Below are calculated values of the maximum zone-centre phonon frequency without LO shift, volume per atom and lattice thermal conductivity at 300 K for 6 crystals that contain fluorine. The method is PET-OMat-S, and the program is UPET.

```
crystal         structure  max. phonon at Γ, no LO shift (cm⁻¹)  volume per atom (Å³)  lattice thermal conductivity at 300 K (W/(m K))
CaClF              P4/nmm                                   328                 17.67                                              2.5
NaF             rock salt                                   226                 12.93                                             10.7
CaF2             fluorite                                   306                 13.99                                              6.9
BaF2             fluorite                                   236                 20.66                                              5.2
MgF2               rutile                                   491                 11.36                                             17.8
CsCaF3   cubic perovskite                                   333                 19.24                                              2.7
```

The table shows an inverse link. A higher lattice thermal conductivity at 300 K mostly comes with a smaller volume per atom. Compare BaF2 with CaClF. The lattice thermal conductivity at 300 K is higher for BaF2 (5.2 W/(m K)) than for CaClF (2.5 W/(m K)). Still, the volume per atom of BaF2 is larger, at 20.66 Å³ against 17.67 Å³. The mean lattice thermal conductivity at 300 K is 4.0 W/(m K) for the 3 crystals that contain calcium. It is 11.2 W/(m K) for the remaining crystals. Of all crystals in the table, MgF2 has the highest lattice thermal conductivity at 300 K, at 17.8 W/(m K). The lowest lattice thermal conductivity at 300 K belongs to CaClF, at 2.5 W/(m K).